Maximum shift of a host atom, outward shift of the neighbours and defect formation energy of point defects in crystals that contain silicon

Listed below are 8 point defects in crystals that contain silicon together with their maximum shift of a host atom, outward shift of the neighbours and defect formation energy. These quantities were computed at the MACE-MPA-0 level, and MACE was used for all calculations.

| crystal | crystal structure | defect | max. shift of a host atom (Å) | mean outward shift of neighbours (Å) | defect formation energy (eV) |
|---|---|---|---|---|---|
| Si7Ge | Amm2 | Si vacancy (site 3 of 5), cell of 31 atoms | 2.030 | -0.57 | 2.25 |
| SiGe2 | P3m1 | Si vacancy (next to 4 Ge), cell of 35 atoms | 0.389 | -0.29 | 2.05 |
| Si4Ge | Cm | Si vacancy (site 7 of 8), cell of 29 atoms | 0.277 | -0.26 | 2.62 |
| Ti2SiGe | Pmmm | Si vacancy, cell of 31 atoms | 0.200 | -0.04 | 1.64 |
| Si3Ge3N8 | P-6 | Si-on-Ge antisite, cell of 42 atoms | 0.097 | -0.09 | -2.42 |
| RuSi | CsCl type | Si-on-Ru antisite, cell of 32 atoms | 0.070 | 0.07 | 2.59 |
| Si4SnC5 | I-4m2 | C vacancy (site 1 of 3), cell of 49 atoms | 0.064 | -0.06 | 3.34 |
| SiGe | R-3m | Si-on-Ge antisite, cell of 64 atoms | 0.038 | -0.04 | 0.02 |

The lowest defect formation energy is obtained for the Si-on-Ge antisite in Si3Ge3N8, with -2.42 eV, and the highest for the C vacancy in Si4SnC5, with 3.34 eV. For the crystals in the table, the outward shift of the neighbours gives no clear indication of the defect formation energy. The defects are considered in the neutral state, with energies given for exchange of atoms with the pure elements.